**Molybdenum-doped crystals, calculated substitution energy and distance to the site's neighbours**

For 13 molybdenum-doped crystals we calculated the substitution energy and distance to the site's neighbours with r2SCAN in the unnamed plane-wave code. The values are set out in the following table.

| crystal | crystal structure | defect | substitution energy (eV) | mean distance to neighbours (Å) |
|---|---|---|---|---|
| Ta3VO10 | Amm2 | Mo-doped, cell of 42 atoms | 2.578 | 1.867 |
| ZrTi4N5 | C2/m | Mo-doped, cell of 30 atoms | 3.043 | 2.209 |
| ZrHfTi2N4 | C2/m | Mo-doped, cell of 32 atoms | 2.946 | 2.239 |
| ZrHf2Ti2N5 | C2/m | Mo-doped, cell of 30 atoms | 2.832 | 2.283 |
| Ta3S5 | P1 | Mo-doped, cell of 32 atoms | 1.176 | 2.458 |
| TiS | WC type | Mo-doped, cell of 36 atoms | 2.417 | 2.485 |
| NbCr2 | cubic Laves | Mo-doped, cell of 24 atoms | 0.076 | 2.517 |
| Ti3Se4 | P6_3/m | Mo-doped, cell of 28 atoms | 2.085 | 2.611 |
| CrRh3 | Cu3Au type | Mo-doped, cell of 32 atoms | -0.421 | 2.683 |
| NbIr | P4/mmm | Mo-doped, cell of 32 atoms | 0.254 | 2.769 |
| HfAl3 | I4/mmm | Mo-doped, cell of 40 atoms | 1.094 | 2.831 |
| TaV4Cr | F-43m | Mo-doped, cell of 24 atoms | 0.497 | 2.899 |
| Nb3Au2 | I4/mmm | Mo-doped, cell of 25 atoms | 0.020 | 3.015 |

Broadly, distance to the site's neighbours and substitution energy move in opposite directions: where the distance to the site's neighbours is larger, the substitution energy is usually lower. Compare Mo-doped HfAl3 with Mo-doped NbCr2: distance to the site's neighbours 2.831 Å against 2.517 Å, substitution energy 1.094 eV against 0.076 eV. Here the larger distance to the site's neighbours comes with a higher substitution energy, contrary to the tendency.

The defects carry no charge, and the energies quoted assume atoms are exchanged with the pure elements.